We calculated the maximum shift of a host atom, defect formation energy and outward shift of the neighbours of 10 point defects in crystals that contain indium with PBE+D3(BJ), using VASP. The table collects the results.

```
crystal     crystal structure                                             defect  max. shift of a host atom (Å)  defect formation energy (eV)  mean outward shift of neighbours (Å)
In4TeSe2S                 R3m                       Te vacancy, cell of 31 atoms                          0.357                          1.49                                 −0.34
InSe                    P-6m2         Se vacancy (site 1 of 2), cell of 31 atoms                          0.283                          2.33                                 −0.28
In4Se3S                  P3m1         Se vacancy (site 2 of 3), cell of 31 atoms                          0.276                          2.24                                 −0.27
In3Te4                   R-3m         Te vacancy (6-fold site), cell of 27 atoms                          0.238                          1.69                                  0.10
GaInS2                    R3m                Ga-on-In antisite, cell of 28 atoms                          0.170                         −0.41                                 −0.16
InSb3Se6                  R3m         Se vacancy (site 5 of 6), cell of 29 atoms                          0.160                          1.61                                 −0.15
InBi2SbTe6                R3m  Te-on-Bi antisite (site 1 of 2), cell of 30 atoms                          0.083                          0.95                                 −0.05
InSbTe3                   R3m                Te-on-In antisite, cell of 35 atoms                          0.079                          0.82                                  0.05
Ga3InSe3S                P3m1                 Se-on-S antisite, cell of 32 atoms                          0.049                          0.22                                  0.05
GaIn3Se3S                P3m1                 Se-on-S antisite, cell of 32 atoms                          0.034                          0.23                                  0.03
```

The outward shift of the neighbours ranges from −0.34 Å for the Te vacancy in In4TeSe2S up to 0.10 Å for the Te vacancy in In3Te4. Crystals with a larger maximum shift of a host atom mostly have a smaller outward shift of the neighbours. The Te vacancy in In3Te4 and the Te-on-Bi antisite in InBi2SbTe6 go against this. The Te vacancy in In3Te4 has the larger maximum shift of a host atom, 0.238 Å to 0.083 Å, while its outward shift of the neighbours of 0.10 Å is larger than the −0.05 Å of the Te-on-Bi antisite in InBi2SbTe6.